## Substitution energy and change in volume per atom across point defects in crystals that contain silicon

The table lists substitution energy and change in volume per atom for 17 point defects in crystals that contain silicon, calculated at the PET-OMat-S level with UPET.

```
crystal     crystal structure                      defect  substitution energy (eV)  change in volume (%)
Si3N4                    P31c  Zn-doped, cell of 28 atoms                     6.057                  2.67
Si2SnN4                    Pm  Sb-doped, cell of 28 atoms                     5.738                  2.78
SiC                    P6_3mc  Mg-doped, cell of 48 atoms                     3.914                  1.45
PdPt3Si4                   Pm  As-doped, cell of 32 atoms                     0.930                  1.07
PdSi                     Pnma  Sb-doped, cell of 32 atoms                     0.892                  2.52
NiCuSi           half-Heusler  Ag-doped, cell of 24 atoms                     0.768                  2.06
Co3Ni2Si10               Immm  Fe-doped, cell of 30 atoms                     0.526                  0.19
Ti3TaSi8                 C222  Hf-doped, cell of 24 atoms                     0.434                  1.93
Si7Ge                      Cm  Ga-doped, cell of 32 atoms                     0.433                  0.39
CdSiP2                  I-42d  Pt-doped, cell of 40 atoms                     0.333                 -1.39
SiGe2Sn                   R3m  In-doped, cell of 28 atoms                     0.311                 -0.21
Ti3V2Si3             P6_3/mcm  Mo-doped, cell of 32 atoms                     0.273                  0.62
SiGe                    P-3m1  As-doped, cell of 32 atoms                     0.204                  0.09
NbSi2                  I4/mmm  Mo-doped, cell of 27 atoms                    -0.216                 -1.03
TiNiSi4                  R-3m  Co-doped, cell of 24 atoms                    -0.282                 -0.45
MoSiC2                  P-4m2  Ga-doped, cell of 32 atoms                    -0.915                 -0.09
Si2Ge3SnN8                 Pm   V-doped, cell of 28 atoms                    -0.921                  0.74
```

The substitution energy ranges from -0.921 eV for V-doped Si2Ge3SnN8 to 6.057 eV for Zn-doped Si3N4. Crystals with a higher substitution energy mostly have a larger change in volume per atom as well. Counter to this, the change in volume per atom of Pt-doped CdSiP2 (-1.39 %) is smaller than that of V-doped Si2Ge3SnN8 (0.74 %), although Pt-doped CdSiP2 has the higher substitution energy (0.333 eV against -0.921 eV). The 3 crystals that contain nitrogen have a mean substitution energy of 3.625 eV, against 0.543 eV for the rest.